Calculated minimum direct gap and ionisation energy of films that contain carbon

The minimum direct gap and ionisation energy of 12 films that contain carbon were computed with GPAW, using PBE0@PBE, and are shown in the following table. The calculations used structures that had first been relaxed with PBE.

| crystal | crystal structure | film | minimum direct gap (eV) | ionisation energy (eV) |
|---|---|---|---|---|
| SrCO3(110) | Pnma | 11.2 Å | 5.945 | 7.40 |
| Si2CN4(100) | Aea2 | 13.8 Å | 5.891 | 7.84 |
| ZrCdSeC(11-20) | P3m1 | 6.0 Å | 2.656 | 4.25 |
| SiCO4(010) | Cc | 3.9 Å | 8.808 | 10.00 |
| SiC(11-20) | wurtzite | 6.2 Å, H-capped | 5.110 | 6.29 |
| Li2CN2(100) | I4/mmm | 3.7 Å | 5.298 | 6.17 |
| SiC3(11-20) | R3m | 5.7 Å | 1.917 | 5.93 |
| Na4ZrCO6(100) | C2 | 14.0 Å | 5.314 | 6.09 |
| SiSnC2(11-20) | P6_3mc | 6.7 Å | 2.081 | 5.75 |
| TaGaC2(11-20) | R3m | 8.6 Å | 2.126 | 5.04 |
| Al2CS(11-20) | R3m | 3.5 Å | 3.365 | 5.80 |
| Li2CO3(001) | C2/c | 8.7 Å | 7.582 | 7.89 |

There is a tendency for the minimum direct gap to be larger when the ionisation energy is higher. One exception is SiC3(11-20). Its ionisation energy is higher than that of ZrCdSeC(11-20) (5.93 eV against 4.25 eV), and still its minimum direct gap, at 1.917 eV, is smaller than that of ZrCdSeC(11-20), at 2.656 eV.

SiC(11-20) and Na4ZrCO6(100) form a further exception. Of the two, SiC(11-20) has the higher ionisation energy, 6.29 eV versus 6.09 eV for Na4ZrCO6(100). Its minimum direct gap, however, is smaller: 5.110 eV for SiC(11-20) and 5.314 eV for Na4ZrCO6(100). The largest minimum direct gap in the table belongs to SiCO4(010), at 8.808 eV. The smallest belongs to SiC3(11-20), at 1.917 eV. The mean minimum direct gap is 6.912 eV for the 4 crystals that contain oxygen and 3.555 eV for all others.